# Crystals that contain sulfur: effective hole mass, effective electron mass and formation energy

Calculated effective hole mass, effective electron mass and formation energy for 9 crystals that contain sulfur. Method: SCAN. Code: VASP.

```
crystal             hole mass (mₑ)  electron mass (mₑ)  formation energy (eV/atom)
Zr2CdHgS6 (R32)               0.77                0.43                       −1.16
GaAgHg2S4 (Pmn2_1)            0.23                0.08                       −0.38
Ca3SeS2 (P-6m2)               0.74                0.61                       −2.33
La3AgGeS7 (P6_3)              1.11                0.98                       −1.78
Pb2SeSO6 (Pm)                 1.91                0.58                       −1.34
Pb4Se3S (P-6m2)               0.26                0.26                       −0.45
CaCo2S4 (spinel)              4.41                0.61                       −0.88
BaTiS3 (R3m)                  0.53                0.57                       −1.90
Mg3SeS2 (P-6m2)               0.54                0.53                       −1.50
```

Effective electron mass and formation energy tend to move in opposite directions here. There are exceptions. Compare CaCo2S4 and Mg3SeS2. CaCo2S4 has the larger effective electron mass, 0.61 mₑ against 0.53 mₑ. But its formation energy is higher, −0.88 eV/atom against −1.50 eV/atom. Formation energy runs from −2.33 eV/atom for Ca3SeS2 up to −0.38 eV/atom for GaAgHg2S4. A calculation like this does not prove a crystal can be made. Some entries here are paper crystals only.